## Calculated densities of states near the Fermi level of crystals that contain zirconium

Listed below are the calculated densities of states near the Fermi level of 12 crystals that contain zirconium. The calculations were done with PBE+rVV10L in VASP. We did not relax the structures again. They had already been relaxed with PBE. The mean atomic mass is given for reference. It depends only on the formula and was not computed.

| crystal | DOS within 0.2 eV of the Fermi level (states/eV per atom) | mean atomic mass (u) |
|---|---|---|
| Zr2TiC3 (Immm) | 0.15 | 44 |
| ZrTa2N3 (P-62m) | 0.25 | 83 |
| ZrHf2CN2 (I4/mmm) | 0.25 | 81 |
| Zr2HfCN2 (P3m1) | 0.30 | 67 |
| ZrTi3Si4 (Pm) | 0.31 | 43 |
| ZrHfTiN3 (Imm2) | 0.40 | 60 |
| ZrHf3N2 (Amm2) | 0.44 | 109 |
| ZrFePdSi2 (I-4m2) | 0.55 | 62 |
| ZrMo2 (cubic Laves) | 0.56 | 94 |
| ZrTiFe2H2 (Amm2) | 0.76 | 42 |
| ZrNi2 (cubic Laves) | 1.03 | 70 |
| ZrV2 (cubic Laves) | 2.09 | 64 |

The density of states near the Fermi level ranges from 0.15 states/eV per atom for Zr2TiC3 to 2.09 states/eV per atom for ZrV2. We find no clear connection between the mean atomic mass and the density of states near the Fermi level for these crystals. The mean density of states near the Fermi level is 0.23 states/eV per atom for the 3 crystals that contain carbon and 0.71 states/eV per atom for all other entries.